**Table of band gap and mean nearest-neighbour distance: crystals of four elements**

The table collects calculated band gap and mean nearest-neighbour distance for 17 crystals of four elements. The method was PBE, and the program Quantum ESPRESSO.

\begin{tabular}{lrr}
\hline
crystal & band gap (eV) & mean nearest-neighbour distance (Å) \\
\hline
BaSr2Ti3O9 (P-3m1) & 1.796 & 2.14 \\
InAgAuPd3 (P3m1) & 0.000 & 2.78 \\
Sr2TiSnO6 (I4/m) & 2.826 & 2.11 \\
Mg2TiSnO6 (R3) & 3.087 & 1.99 \\
Ba3ZrTi2O9 (Amm2) & 2.335 & 2.13 \\
LaAl2BiO6 (P4/nbm) & 2.878 & 2.04 \\
Ga3B2SbAs4 (R3m) & 0.000 & 2.29 \\
Y2ZrHgO6 (P2\_1/c) & 2.442 & 2.10 \\
LaZn2GaAs (P4/nmm) & 0.000 & 2.68 \\
GaIn2As2P (I-4m2) & 0.000 & 2.55 \\
Zr3VCN3 (Amm2) & 0.000 & 2.22 \\
LiRePb2O6 (Fm-3m) & 1.424 & 2.10 \\
Mg2ScNbO6 (P4/mmm) & 1.010 & 2.08 \\
AlIn5P2N4 (Cm) & 0.000 & 2.17 \\
RbGaCuN2 (P-4m2) & 0.000 & 2.24 \\
CaHfAl2O6 (Imm2) & 4.251 & 1.95 \\
Al3CoNiPt (P4mm) & 0.000 & 2.52 \\
\hline
\end{tabular}

As a rule, though not always, the crystals whose band gap is larger are those whose mean nearest-neighbour distance is smaller. Not every pair fits, however. For Sr2TiSnO6 and Mg2ScNbO6 the band gap is 2.826 eV and 1.010 eV, and the mean nearest-neighbour distance is 2.11 Å and 2.08 Å, so the larger band gap here goes with the larger mean nearest-neighbour distance. The mean nearest-neighbour distance ranges from 1.95 Å for CaHfAl2O6 to 2.78 Å for InAgAuPd3.